For 6 crystals of two elements, the Poisson's ratio and bulk modulus were computed with PBE using VASP 6.6.1, and the results are collected in the following table.

| crystal | structure | Poisson's ratio | bulk modulus (GPa) |
|---|---|---|---|
| TaAs | I4_1md | 0.27 | 176.21 |
| NbTe4 | P4/mcc | 0.24 | 33.22 |
| Pd3Sn | Cu3Au type | 0.33 | 150.07 |
| Si3As4 | P-43m | 0.22 | 57.60 |
| TiZn | R-3m | 0.30 | 93.46 |
| Ge3As4 | P-43m | 0.25 | 47.27 |

Of the crystals listed, Pd3Sn has the highest Poisson's ratio, 0.33, and Si3As4 has the lowest Poisson's ratio, 0.22. When the crystals are compared in pairs, the one with the higher Poisson's ratio usually also has the higher bulk modulus. This does not hold for NbTe4 compared with Si3As4. With a higher Poisson's ratio, 0.24 versus 0.22, NbTe4 nonetheless has a lower bulk modulus, 33.22 GPa versus 57.60 GPa.